Fermi velocity, density and lattice parameter a calculated for crystals of the Cu3Au type

In this example, 15 crystals of the Cu3Au type are compared. Their Fermi velocity, density and lattice parameter a were calculated with r2SCAN, using GPAW 26.7.0. The mean atomic mass in the table is not a result of the calculations. It follows directly from the formula.

| crystal | mean Fermi velocity (×10⁵ m/s) | mean atomic mass (u) | density (g/cm³) | a (Å) |
|---|---|---|---|---|
| HgPt3 | 4.08 | 196 | 19.77 | 4.041 |
| AgW3 | 6.74 | 165 | 17.16 | 3.996 |
| FePt3 | 4.30 | 160 | 17.97 | 3.898 |
| ScIr3 | 4.22 | 155 | 17.10 | 3.923 |
| TaRh3 | 5.47 | 122 | 13.91 | 3.881 |
| HfRh3 | 4.61 | 122 | 13.33 | 3.929 |
| In3Rh | 4.95 | 112 | 9.40 | 4.291 |
| TaZn3 | 6.14 | 94 | 10.62 | 3.892 |
| FePd3 | 4.03 | 94 | 10.74 | 3.871 |
| Mn3Pb | 3.16 | 93 | 8.49 | 4.174 |
| MgAg3 | 12.76 | 87 | 8.23 | 4.125 |
| Nb3Si | 3.09 | 77 | 7.61 | 4.060 |
| NbZn3 | 5.74 | 72 | 8.07 | 3.903 |
| Ti3Rh | 2.56 | 62 | 6.41 | 3.997 |
| FeNi3 | 3.99 | 58 | 8.83 | 3.520 |

A higher density mostly goes with a higher mean atomic mass in this table, but not in every case. The trend does not hold everywhere. Compared with Nb3Si, FeNi3 has a higher density (8.83 g/cm³ against 7.61 g/cm³), but its mean atomic mass is lower (58 u against 77 u). Although the atoms of Nb3Si are heavier, it is the less dense of the two. This is explained by the room they take up: the volume per atom is 16.73 Å³ for Nb3Si, compared with 10.90 Å³ for FeNi3.